## Calculated lattice parameter b, band gap and linear thermal expansion coefficient at 300 K of crystals of space group Pnma

This table gives calculated values of the lattice parameter b, band gap and linear thermal expansion coefficient at 300 K for 10 crystals of space group Pnma, with every calculation done in Quantum ESPRESSO at the PBEsol level.

```
crystal,b (Å),band gap (eV),linear thermal expansion at 300 K (×10⁻⁶/K)
CaF2,3.5612,7.70,20.06
BaCl2,4.6861,4.88,26.71
BaBr2,4.9108,4.12,27.72
CaH2,3.5293,2.81,14.26
BaH2,4.1142,2.55,13.10
TlAgSe,4.6091,0.39,24.95
Sr2Si,5.0867,0.26,16.50
LaSi,3.9623,0.00,8.64
ZrPtSi,3.8831,0.00,7.46
PtSi,3.6056,0.00,8.49
```

There is a tendency in the table for a larger band gap to go together with a larger linear thermal expansion coefficient at 300 K, even if not every crystal fits it. Not all crystals fit this pattern, as the case of CaF2 and BaBr2 shows: the band gap of CaF2 is larger (7.70 eV against 4.12 eV), while its linear thermal expansion coefficient at 300 K is smaller (20.06 ×10⁻⁶/K against 27.72 ×10⁻⁶/K). The linear thermal expansion coefficient at 300 K ranges from 7.46 ×10⁻⁶/K for ZrPtSi, which has the smallest linear thermal expansion coefficient at 300 K, up to 27.72 ×10⁻⁶/K for BaBr2, which has the largest linear thermal expansion coefficient at 300 K. If the table is split into the 4 crystals that contain silicon and the others, the mean linear thermal expansion coefficient at 300 K is 10.27 ×10⁻⁶/K for the first group and 21.13 ×10⁻⁶/K for the second.